Maximum shift of a host atom, outward shift of the neighbours and defect formation energy of molybdenum vacancies in crystals that contain selenium

Below, the maximum shift of a host atom, outward shift of the neighbours and defect formation energy of 14 molybdenum vacancies in crystals that contain selenium are shown. These values were obtained from PBE+D3(BJ) calculations in VASP 6.6.1.

| crystal | crystal structure | defect | max. shift of a host atom (Å) | mean outward shift of neighbours (Å) | defect formation energy (eV) |
|---|---|---|---|---|---|
| WMoSe3S | P3m1 | Mo vacancy, −2% biaxial strain in the (0001) plane, cell of 23 atoms | 0.11 | −0.097 | 4.98 |
| Mo4Se3S5 | P3m1 | Mo vacancy (site 2 of 4), cell of 35 atoms | 0.12 | −0.110 | 5.19 |
| Mo2TeSe3 | P-3m1 | Mo vacancy (next to 6 Se), cell of 35 atoms | 0.05 | −0.007 | 5.39 |
| WMoTe2Se2 | P3m1 | Mo vacancy, cell of 23 atoms | 0.12 | −0.073 | 3.88 |
| Mo4TeSe3S4 | P3m1 | Mo vacancy (site 3 of 4), cell of 35 atoms | 0.18 | 0.020 | 5.70 |
| WMo3Se2S6 | P-6m2 | Mo vacancy (site 2 of 2), cell of 35 atoms | 0.08 | 0.051 | 6.83 |
| Mo2SeS3 | P3m1 | Mo vacancy (next to 3 S and 3 Se), cell of 23 atoms | 0.10 | −0.054 | 5.81 |
| W2Mo2Se3S5 | P3m1 | Mo vacancy (site 1 of 2), cell of 35 atoms | 0.10 | 0.071 | 6.78 |
| WMoSe4 | P-3m1 | Mo vacancy, cell of 35 atoms | 0.03 | −0.022 | 5.45 |
| NbMoSe2S2 | P3m1 | Mo vacancy, cell of 23 atoms | 0.44 | 0.028 | 5.47 |
| Mo2Se3S | P3m1 | Mo vacancy (next to 3 S and 3 Se), cell of 23 atoms | 0.11 | −0.031 | 5.82 |
| Mo2TeSeS2 | P3m1 | Mo vacancy (next to 3 S and 3 Te), cell of 23 atoms | 0.15 | −0.069 | 3.94 |
| WMo3Se8 | P-6m2 | Mo vacancy (site 1 of 2), cell of 35 atoms | 0.03 | −0.028 | 5.41 |
| Mo4TeSe7 | Pm | Mo vacancy (site 2 of 4), cell of 23 atoms | 0.37 | −0.079 | 4.64 |

In most cases, a larger outward shift of the neighbours goes with a higher defect formation energy. Exceptions may occur. Against this tendency, the defect formation energy of the Mo vacancy in Mo2TeSe3 (5.39 eV) is lower than that of the Mo vacancy in Mo2SeS3 (5.81 eV), although the Mo vacancy in Mo2TeSe3 has a larger outward shift of the neighbours (−0.007 Å against −0.054 Å). A mean defect formation energy of 4.71 eV is obtained for the 5 crystals that contain tellurium. The remaining crystals give 5.75 eV.

All defects are taken as neutral, and their energies refer to atoms exchanged with the pure elements.